Table of volume per atom and density for crystals that contain tungsten

For 10 crystals that contain tungsten I calculated the volume per atom and density with CHGNet 0.3.0+D3(BJ), running the calculations in the chgnet package. The table lists the results. The mean atomic mass is not a result of the calculations. It follows directly from each formula.

| crystal | structure | volume per atom (Å³) | mean atomic mass (u) | density (g/cm³) |
|---|---|---|---|---|
| WSeS | R3m | 18.5 | 98.29 | 8.83 |
| W3MoS8 | P-6m2 | 17.7 | 75.33 | 7.07 |
| W2TeS3 | Pmc2_1 | 18.9 | 98.58 | 8.65 |
| W2Mo2Se3S5 | P3m1 | 18.4 | 79.73 | 7.20 |
| WSeS | P6_3mc | 18.6 | 98.29 | 8.76 |
| WO3 | Cmcm | 16.1 | 57.96 | 5.98 |
| Ba2CaWS6 | I4/m | 24.3 | 69.09 | 4.71 |
| WMoS4 | Pmmn | 17.6 | 68.01 | 6.41 |
| W3MoSe6S2 | P3m1 | 19.3 | 98.78 | 8.48 |
| WTeSe | P6_3mc | 22.2 | 130.14 | 9.72 |

Most crystals with a larger volume per atom also come out with a higher mean atomic mass. Ba2CaWS6 has a larger volume per atom than WSeS (R3m) (24.3 Å³ against 18.5 Å³), yet its mean atomic mass is lower (69.09 u against 98.29 u).